### Density and volume per atom of crystals that contain platinum

This table covers 10 crystals that contain platinum. The columns give density and volume per atom, calculated with LDA in ABINIT. The mean atomic mass follows directly from the formula. It was not calculated.

| crystal | structure | density (g/cm³) | volume per atom (Å³) | mean atomic mass (u) |
|---|---|---|---|---|
| Al2Pt | antifluorite | 8.25 | 16.70 | 83.01 |
| AlPt | CsCl type | 13.19 | 13.98 | 111.03 |
| MnPt | P4/mmm | 14.91 | 13.92 | 125.01 |
| PtTeSe | P3m1 | 10.40 | 21.37 | 133.88 |
| PtMo | WC type | 16.41 | 14.72 | 145.52 |
| PtTe2 | CdI2 type | 10.44 | 23.87 | 150.09 |
| PdPt | R-3m | 17.37 | 14.41 | 150.75 |
| PtSb | NiAs type | 12.87 | 20.44 | 158.42 |
| PtTe | R-3m | 12.10 | 22.14 | 161.34 |
| PtIr | R-3m | 22.49 | 14.30 | 193.65 |

Crystals with a larger volume per atom mostly have a lower density. PtTe and Al2Pt break the trend. The volume per atom is larger for PtTe (22.14 Å³) than for Al2Pt (16.70 Å³). The density is higher for PtTe (12.10 g/cm³) than for Al2Pt (8.25 g/cm³). Mean atomic mass: 161.34 u for PtTe, 83.01 u for Al2Pt. This difference outweighs the larger volume per atom of PtTe. So PtTe is denser. Density is mean atomic mass over volume per atom. PtMo and AlPt likewise do not follow the tendency. For PtMo, the volume per atom is 14.72 Å³. For AlPt, it is 13.98 Å³. The density is 16.41 g/cm³ for PtMo and 13.19 g/cm³ for AlPt. So PtMo has the larger volume per atom, but its density is higher. PtMo is denser than AlPt although its volume per atom is larger. Its atoms are heavier on average (145.52 u against 111.03 u). That is the whole reason, since density is mean atomic mass over volume per atom. The crystals that contain tellurium number 3. Their volume per atom is 22.46 Å³ on average, against 15.50 Å³ for the others. PtTe2 has the largest volume per atom in the table, 23.87 Å³. The smallest volume per atom belongs to MnPt, with 13.92 Å³. Compared with measurement, LDA usually underestimates volumes slightly. Densities are overestimated slightly as a result.